The table below lists the lattice parameter b, lattice parameter c and volume per atom of 10 crystals of space group P2/c. I calculated all values with PBEsol in SIESTA.

```
crystal    b (Å)  c (Å)  volume per atom (Å³)
ZrTiO4      5.50  5.768                12.816
ZrGeO4      5.50  5.695                12.561
YTaO4       5.41  5.286                12.076
LiLuF4      5.19  5.195                11.372
NbInO4      5.81  5.151                12.184
ScNbO4      5.66  5.082                11.546
TaAlO4      5.45  4.887                10.043
TiWO4       5.60  4.845                10.541
Co2CuPtO4   5.58  4.843                 9.869
WMoO4       5.68  4.720                10.788
```

On the whole, the lattice parameter c is larger where the volume per atom is larger, though not in every case. The tendency does not hold for WMoO4 and TaAlO4. The volume per atom of WMoO4 is 10.788 Å³ and that of TaAlO4 is 10.043 Å³, but the lattice parameter c of WMoO4, 4.720 Å, is smaller than the 4.887 Å of TaAlO4. Of all the crystals here, ZrTiO4 has the largest volume per atom (12.816 Å³), while Co2CuPtO4 has the smallest (9.869 Å³).